For 11 crystals of three elements we have calculated the band gaps with PBE0@PBE, using GPAW, and the results are collected in the following table. The crystal structures used here had been relaxed beforehand with r2SCAN. The mean atomic mass in the table is not a result of the calculations but follows directly from the formula.

| crystal | structure | band gap (eV) | mean atomic mass (u) |
|---|---|---|---|
| CdZnS2 | Cm | 3.23 | 60.5 |
| Rb2TeI6 | Fm-3m | 2.52 | 117.8 |
| ZnSnO3 | R-3 | 4.04 | 46.4 |
| AgNO3 | R-3c | 4.19 | 34.0 |
| WSO6 | Cmmm | 3.52 | 39.0 |
| ZnHgS2 | Cm | 2.13 | 82.5 |
| KMgSb | P4/nmm | 2.58 | 61.7 |
| Zn7HgTe8 | Pm | 2.36 | 104.9 |
| Cd3TeSe2 | P3m1 | 1.50 | 103.8 |
| WSnO5 | Pmn2_1 | 3.29 | 54.6 |
| Y2CdS4 | spinel | 2.83 | 59.8 |

On the whole, crystals with a higher mean atomic mass tend to have a smaller band gap, although the trend is not without exceptions. The tendency does not hold for Rb2TeI6 and ZnHgS2. With a higher mean atomic mass (117.8 u against 82.5 u), Rb2TeI6 still has a larger band gap (2.52 eV against 2.13 eV). The band gap ranges from 1.50 eV for Cd3TeSe2 up to 4.19 eV for AgNO3. Averaging over the 4 crystals that contain oxygen, we obtain a band gap of 3.76 eV, whereas the rest of the table gives 2.45 eV.